# Films with (100) faces that contain silicon: mean nearest-neighbour distance, surface energy and work function

I calculated the mean nearest-neighbour distance, surface energy and work function for 12 films with (100) faces that contain silicon with PBE, using VASP 6.6.1, and list the results below.

| crystal | crystal structure | film | mean nearest-neighbour distance (Å) | surface energy (J/m²) | work function (eV) |
|---|---|---|---|---|---|
| LiYAlSi2(100) | Imm2 | 4.0 Å | 2.564 | 0.97 | 3.411 |
| CoPtSiGe(100) | P2_1 | 4.8 Å | 2.379 | 0.70 | 4.770 |
| ZrSi(100) | Pnma | 10.5 Å | 2.581 | 2.32 | 2.680 |
| HfSiTe(100) | P4/nmm | 5.5 Å | 2.703 | 1.41 | 4.324 |
| LaSi(100) | Cmcm | 4.6 Å | 2.664 | 1.15 | 2.902 |
| LaPd2Si2(100) | I4/mmm | 4.3 Å | 2.528 | 1.29 | 3.938 |
| CoMoSi(100) | Pnma | 12.1 Å | 2.352 | 3.07 | 4.784 |
| SrAuSi3(100) | I4mm | 8.9 Å | 2.616 | 0.68 | 3.742 |
| Ti2Ni2SiGe(100) | Pmn2_1 | 5.6 Å | 2.399 | 2.32 | 4.500 |
| Co2SiGe(100) | P2_1 | 4.5 Å | 2.346 | 1.40 | 4.530 |
| TiSi2(100) | Fddd | 3.6 Å | 2.459 | 1.91 | 3.921 |
| PtSi(100) | Pnma | 8.5 Å | 2.400 | 1.46 | 4.934 |

On the whole, the mean nearest-neighbour distance falls as the work function rises, though not for every pair. The tendency does not hold for HfSiTe(100) and LiYAlSi2(100). Although HfSiTe(100) has the larger work function, 4.324 eV compared with 3.411 eV, its mean nearest-neighbour distance of 2.703 Å is larger than the 2.564 Å of LiYAlSi2(100). Another case I noted: the work function of PtSi(100) is larger than that of Co2SiGe(100) (4.934 eV and 4.530 eV), while its mean nearest-neighbour distance, at 2.400 Å, is larger than the 2.346 Å I obtained for Co2SiGe(100).